For 7 crystals that contain lanthanum, we report the volume per atom, minimum direct gap, density and formation energy as obtained from calculations with LDA, run in Quantum ESPRESSO 7.5.

```json
[
  {"crystal": "La2GaBO6", "structure": "Fm-3m", "volume per atom (Å³)": 10.0, "minimum direct gap (eV)": 3.278, "density (g/cm³)": 7.6, "formation energy (eV/atom)": -2.8785},
  {"crystal": "LaInO3", "structure": "P3m1", "volume per atom (Å³)": 13.8, "minimum direct gap (eV)": 1.737, "density (g/cm³)": 7.3, "formation energy (eV/atom)": -2.6895},
  {"crystal": "La2AlGaO6", "structure": "R-3", "volume per atom (Å³)": 11.0, "minimum direct gap (eV)": 4.333, "density (g/cm³)": 7.1, "formation energy (eV/atom)": -3.3922},
  {"crystal": "LaAlO3", "structure": "I4/mcm", "volume per atom (Å³)": 10.5, "minimum direct gap (eV)": 3.579, "density (g/cm³)": 6.7, "formation energy (eV/atom)": -3.7327},
  {"crystal": "LaNbO4", "structure": "C2/c", "volume per atom (Å³)": 13.2, "minimum direct gap (eV)": 3.713, "density (g/cm³)": 6.2, "formation energy (eV/atom)": -3.5082},
  {"crystal": "KLaZr2O6", "structure": "I-42m", "volume per atom (Å³)": 13.3, "minimum direct gap (eV)": 3.815, "density (g/cm³)": 5.7, "formation energy (eV/atom)": -3.5592},
  {"crystal": "RbLaF4", "structure": "R-3m", "volume per atom (Å³)": 17.7, "minimum direct gap (eV)": 6.649, "density (g/cm³)": 4.7, "formation energy (eV/atom)": -3.8998}
]
```

The minimum direct gaps and densities in the table broadly move in opposite directions, so that a crystal with a larger minimum direct gap usually has a lower density. An example that runs the other way is La2AlGaO6, whose minimum direct gap of 4.333 eV is larger than the 3.713 eV of LaNbO4, while its density, 7.1 g/cm³, is higher than the 6.2 g/cm³ found for LaNbO4.